## Chlorine vacancies in crystals that contain chlorine compared by defect formation energy, outward shift of the neighbours and maximum shift of a host atom

Here we look at 8 chlorine vacancies in crystals that contain chlorine. For each one, the defect formation energy, outward shift of the neighbours and maximum shift of a host atom were computed with SevenNet-l3i5, using SevenNet 0.13.0, and the results are collected in the table.

```
crystal   crystal structure                                                                                         defect  defect formation energy (eV)  mean outward shift of neighbours (Å)  max. shift of a host atom (Å)
YH2Cl                P6/mmm                                                                   Cl vacancy, cell of 31 atoms                           3.5                                 0.112                           0.11
Li6BrCl5               P2/m                                                     Cl vacancy (site 2 of 3), cell of 23 atoms                           3.3                                 0.164                           0.17
LiCl                   Immm                          Cl vacancy, +1.6% biaxial strain in the (110) plane, cell of 31 atoms                           2.9                                 0.157                           0.16
K2NaCl3               P-3m1  Cl vacancy (next to 3 K and 3 Na), −1.2% biaxial strain in the (0001) plane, cell of 23 atoms                           2.6                                 0.160                           0.20
CsMgCl3            P6_3/mmc                                                                   Cl vacancy, cell of 29 atoms                           2.5                                 0.220                           0.27
Na6BrCl5               C2/m                                                     Cl vacancy (site 1 of 3), cell of 35 atoms                           2.3                                 0.209                           0.22
TlCl              rock salt                                                                   Cl vacancy, cell of 31 atoms                           2.2                                 0.119                           0.12
AlCl3                  R-3c                                                                   Cl vacancy, cell of 31 atoms                           1.9                                 0.256                           0.28
```

Scanning the outward shift of the neighbours column, you will find the largest value for the Cl vacancy in AlCl3, at 0.256 Å, and the smallest for the Cl vacancy in YH2Cl, at 0.112 Å. In this table, maximum shift of a host atom and outward shift of the neighbours tend to move in the same direction, with a larger maximum shift of a host atom in most cases pairing with a larger outward shift of the neighbours. The Cl vacancy in K2NaCl3 and the Cl vacancy in Li6BrCl5 run against this tendency. The Cl vacancy in K2NaCl3 has the larger maximum shift of a host atom of the two (0.20 Å and 0.17 Å), while its outward shift of the neighbours is smaller (0.160 Å and 0.164 Å).

The defect energies are for neutral defects, with atoms exchanged with the pure elements.